Table of density, shear modulus and transverse speed of sound for crystals of space group Pmm2

The table lists the density, shear modulus and transverse speed of sound of 8 crystals of space group Pmm2, calculated with PET-MAD-S 1.6 in UPET 0.3.1.

| crystal | density (g/cm³) | shear modulus (GPa) | transverse speed of sound (km/s) |
|---|---|---|---|
| TiWCN | 10.49 | 222 | 4.60 |
| Ti3Mo5N8 | 7.69 | 172 | 4.72 |
| ZnGeCS | 4.86 | 62 | 3.57 |
| TiTaCu6 | 9.87 | 56 | 2.39 |
| In4As3P | 5.36 | 25 | 2.17 |
| In4Sb3P | 5.48 | 22 | 2.02 |
| SrZr2PbS6 | 4.31 | 19 | 2.10 |
| Mg3CdTe3S | 4.04 | 15 | 1.90 |

Where the density was higher, the shear modulus was usually higher too. One exception was In4Sb3P: its density was higher than that of ZnGeCS (5.48 g/cm³ against 4.86 g/cm³), yet its shear modulus was lower (22 GPa against 62 GPa). Across the table, the 3 crystals that contain titanium had a mean density of 9.35 g/cm³, and the others one of 4.81 g/cm³. TiWCN had the highest density, 10.49 g/cm³, and Mg3CdTe3S the lowest, 4.04 g/cm³.